## Formation energy and volume per atom of selected crystals of space group Pn-3m

Calculated values of formation energy and volume per atom are tabulated for 9 crystals of space group Pn-3m. The method is LDA and the program SIESTA.

| crystal | formation energy (eV/atom) | volume per atom (Å³) |
|---|---|---|
| Na3LiO2 | −1.56 | 12.210 |
| Ag2O | −0.14 | 16.846 |
| NaLi3S2 | −1.36 | 17.015 |
| Zn3P2 | 0.06 | 17.078 |
| Mg3ZnSi2 | −0.04 | 19.504 |
| Na2O | −1.22 | 19.824 |
| Mg3P2 | −0.45 | 21.294 |
| Mg3As2 | −0.44 | 23.091 |
| Mg3Sb2 | −0.24 | 28.233 |

The formation energy does not follow the volume per atom in any evident way in these data. The volume per atom increases steadily down the group in Mg3P2 21.294 Å³, Mg3As2 23.091 Å³, Mg3Sb2 28.233 Å³.